Mean nearest-neighbour distance and surface energy for films with (010) faces

The calculations covered 12 films with (010) faces. They were done in UPET 0.3.1 with PET-MAD-S 1.6. The table records the mean nearest-neighbour distance and surface energy for each.

```
crystal,crystal structure,film,mean nearest-neighbour distance (Å),surface energy (J/m²)
ThReB4(010),Cmmm,9.5 Å,2.020,2.46
Ta3B4(010),Immm,6.5 Å,2.028,3.86
CaZnF4(010),Cmmm,10.6 Å,2.067,0.59
Cu2GeSe3(010),Cc,11.9 Å,2.369,0.40
Al2SbP(010),Cm,10.4 Å,2.428,0.71
ZrRuP(010),Pnma,5.8 Å,2.458,2.47
Nb2Se3(010),P2_1/m,6.9 Å,2.492,0.82
TiPdSi2(010),Pmn2_1,17.2 Å,2.524,0.99
VW3(010),Cmmm,8.9 Å,2.636,3.44
TaMo(010),Cmmm,7.0 Å,2.730,2.68
GaIn4Sb5(010),Cm,9.3 Å,2.751,0.47
Sr2Si(010),Pnma,7.7 Å,3.046,0.71
```

No clear pattern connected mean nearest-neighbour distance with surface energy among these crystals.